# Computed density, Poisson's ratio, bulk modulus and shear modulus, crystals of space group Pm-3m

For each of 6 crystals of space group Pm-3m, the density, Poisson's ratio, bulk modulus and shear modulus were calculated with PBE using VASP 6.6.1 and are given in the table below. Volumes from PBE are usually slightly larger than measured ones. Densities are correspondingly slightly too low.

| crystal | density (g/cm³) | Poisson's ratio | bulk modulus (GPa) | shear modulus (GPa) |
|---|---|---|---|---|
| Na8SeS3 | 2.04 | 0.237 | 27.0 | 17 |
| K8Te3Se | 2.41 | 0.278 | 13.6 | 7 |
| Mg3ZnSe4 | 4.60 | 0.241 | 63.2 | 40 |
| Ag4Br3Cl | 6.06 | 0.402 | 39.7 | 8 |
| Pb4TeS3 | 7.45 | 0.257 | 47.4 | 27 |
| ScRh3B | 8.66 | 0.286 | 198.0 | 99 |

Most crystals with a higher density also show a higher bulk modulus. K8Te3Se departs from the tendency relative to Na8SeS3: a higher density (2.41 g/cm³ against 2.04 g/cm³) with a lower bulk modulus (13.6 GPa against 27.0 GPa). For the 3 crystals that contain selenium, the mean density is 3.02 g/cm³, compared with 7.39 g/cm³ for the others.